**Comparing crystals of space group P-4m2 by volume per atom, elastic constant C44, minimum direct gap and effective hole mass**

Here we collect 7 crystals of space group P-4m2 and their volume per atom, elastic constant C44, minimum direct gap and effective hole mass. Every value was calculated with PBE, using VASP.

| crystal | volume per atom (Å³) | C44 (GPa) | minimum direct gap (eV) | hole mass (mₑ) |
|---|---|---|---|---|
| Cu3Ag3N2 | 17.1 | 10.1 | 0.6 | 0.27 |
| ZnBeS2 | 17.2 | 59.0 | 3.3 | 0.45 |
| AlGaIn2P4 | 23.5 | 49.7 | 1.1 | 0.20 |
| Al4Sb3As | 28.5 | 38.8 | 0.9 | 0.17 |
| Cd2SeS | 27.9 | 23.1 | 0.7 | 0.21 |
| Al3GaSb2P2 | 25.1 | 44.5 | 0.8 | 0.20 |
| Al3Sb2As | 27.9 | 39.8 | 0.8 | 0.17 |

The elastic constant C44 ranges from 10.1 GPa for Cu3Ag3N2 up to 59.0 GPa for ZnBeS2. There is a rough trend that the minimum direct gap is larger where the elastic constant C44 is higher. The trend breaks for Al3GaSb2P2 and Al4Sb3As. Al3GaSb2P2 has an elastic constant C44 of 44.5 GPa and Al4Sb3As one of 38.8 GPa, yet the minimum direct gap is 0.8 eV for Al3GaSb2P2 and 0.9 eV for Al4Sb3As, so smaller for Al3GaSb2P2.